# Table of calculated density of states near the Fermi level and distance to the site's neighbours for point defects in crystals that contain nitrogen

All values of density of states near the Fermi level and distance to the site's neighbours in the table refer to 12 point defects in crystals that contain nitrogen and were computed with VASP at the PBEsol level.

```json
[
  {"crystal": "Sc8CN3", "crystal structure": "R-3m", "defect": "Hf-doped, cell of 24 atoms", "DOS within 0.4 eV of the Fermi level (states/eV per atom)": 0.673, "mean distance to neighbours (Å)": 2.1797},
  {"crystal": "Ti7CN6", "crystal structure": "R-3m", "defect": "16.7% O", "DOS within 0.4 eV of the Fermi level (states/eV per atom)": 0.414, "mean distance to neighbours (Å)": 2.1878},
  {"crystal": "ZrTiN2", "crystal structure": "R-3m", "defect": "Mo-doped, cell of 28 atoms", "DOS within 0.4 eV of the Fermi level (states/eV per atom)": 0.400, "mean distance to neighbours (Å)": 2.2035},
  {"crystal": "TiNbN2", "crystal structure": "P3m1", "defect": "12.5% C", "DOS within 0.4 eV of the Fermi level (states/eV per atom)": 0.643, "mean distance to neighbours (Å)": 2.0266},
  {"crystal": "ZrN", "crystal structure": "NiAs type", "defect": "5.56% P", "DOS within 0.4 eV of the Fermi level (states/eV per atom)": 0.270, "mean distance to neighbours (Å)": 2.4244},
  {"crystal": "B4PN3", "crystal structure": "Cm", "defect": "O-doped, cell of 40 atoms", "DOS within 0.4 eV of the Fermi level (states/eV per atom)": 0.177, "mean distance to neighbours (Å)": 1.5041},
  {"crystal": "Hf3AlN", "crystal structure": "Cmcm", "defect": "Cl-doped, cell of 30 atoms", "DOS within 0.4 eV of the Fermi level (states/eV per atom)": 0.478, "mean distance to neighbours (Å)": 2.4211},
  {"crystal": "TaMoCN", "crystal structure": "R3m", "defect": "F-doped, cell of 28 atoms", "DOS within 0.4 eV of the Fermi level (states/eV per atom)": 0.384, "mean distance to neighbours (Å)": 2.4976},
  {"crystal": "TaNbN", "crystal structure": "P4/nmm", "defect": "S-doped, cell of 24 atoms", "DOS within 0.4 eV of the Fermi level (states/eV per atom)": 0.549, "mean distance to neighbours (Å)": 2.4128},
  {"crystal": "NbW2CN2", "crystal structure": "P-6m2", "defect": "Cl-doped, cell of 24 atoms", "DOS within 0.4 eV of the Fermi level (states/eV per atom)": 0.346, "mean distance to neighbours (Å)": 2.3275},
  {"crystal": "BaN2", "crystal structure": "C2/c", "defect": "12.5% Zr", "DOS within 0.4 eV of the Fermi level (states/eV per atom)": 0.508, "mean distance to neighbours (Å)": 2.6930},
  {"crystal": "TaNb2CN2", "crystal structure": "P3m1", "defect": "Mo-doped, cell of 24 atoms", "DOS within 0.4 eV of the Fermi level (states/eV per atom)": 0.305, "mean distance to neighbours (Å)": 2.1872}
]
```

Comparing the density of states near the Fermi level with the distance to the site's neighbours, we find no clear trend in this table. Among the crystals in the table, Hf-doped Sc8CN3 has the highest density of states near the Fermi level (0.673 states/eV per atom), whereas O-doped B4PN3 has the lowest (0.177 states/eV per atom).